This section treats 12 crystals that contain copper. The table gives their volume per atom, bulk modulus and transverse speed of sound, each computed with PET-OMat-S in UPET.

```
crystal              volume per atom (Å³)  bulk modulus (GPa)  transverse speed of sound (km/s)
CuO (wurtzite)                     11.534                 136                             1.862
BeCu2SnSe4 (Ama2)                  22.211                  55                             1.888
GaCuSiSe4 (Ama2)                   24.136                  35                             2.091
TiVMnCu (P4mm)                     13.113                 158                             2.564
Nb2CoCu (Pm)                       14.667                 181                             2.683
Al4Cu2AsPSe4 (C222)                22.137                  67                             2.821
Al6NiCu2 (P-3m1)                   15.778                  96                             3.120
AlCuW2O8 (C2/c)                    10.916                 155                             3.179
Al2Ni5Cu (I4/mmm)                  11.365                 178                             3.332
Al6Co2Ni3Cu (Cm)                   12.080                 155                             3.337
CaCuO2 (P4/mmm)                    12.011                 125                             3.683
Ti4Al4NiCu3 (Pm)                   14.546                 120                             3.692
```

- The bulk modulus spans a range from 35 GPa for GaCuSiSe4 to 181 GPa for Nb2CoCu.
- A larger volume per atom tends to go with a lower bulk modulus in this table.
- Nb2CoCu and CuO depart from the trend. With a volume per atom of 14.667 Å³, Nb2CoCu exceeds CuO (11.534 Å³), yet the bulk modulus of Nb2CoCu, 181 GPa, is higher than that of CuO, 136 GPa.